Films that contain aluminium, calculated surface energy and mean nearest-neighbour distance

UPET calculations with PET-OMat-S gave the surface energy and mean nearest-neighbour distance of the 9 films that contain aluminium tabulated below.

| crystal | crystal structure | film | surface energy (J/m²) | mean nearest-neighbour distance (Å) |
|---|---|---|---|---|
| ZnAlIr4B4(110) | C2/m | 5.7 Å | 1.786 | 2.143 |
| Al2CoNi(100) | I4/mmm | 6.1 Å | 1.759 | 2.448 |
| AlCoCu(110) | I4mm | 10.0 Å | 1.748 | 2.431 |
| AlCu(10-10) | R-3m | 4.0 Å | 1.145 | 2.489 |
| AlCuAg(100) | C2/m | 19.7 Å | 1.112 | 2.654 |
| ZnAl4Pt(100) | I422 | 9.2 Å | 0.916 | 2.548 |
| Li2AlAg(110) | F-43m | 6.6 Å | 0.817 | 2.637 |
| MgAl2(010) | Cmmm | 6.3 Å | 0.726 | 2.859 |
| Al2GaAs3(100) | Imm2 | 12.1 Å | 0.666 | 2.465 |

A higher surface energy tends to go with a smaller mean nearest-neighbour distance. Against this, AlCuAg(100) has a higher surface energy than Al2GaAs3(100) (1.112 J/m² against 0.666 J/m²) but a larger mean nearest-neighbour distance (2.654 Å against 2.465 Å).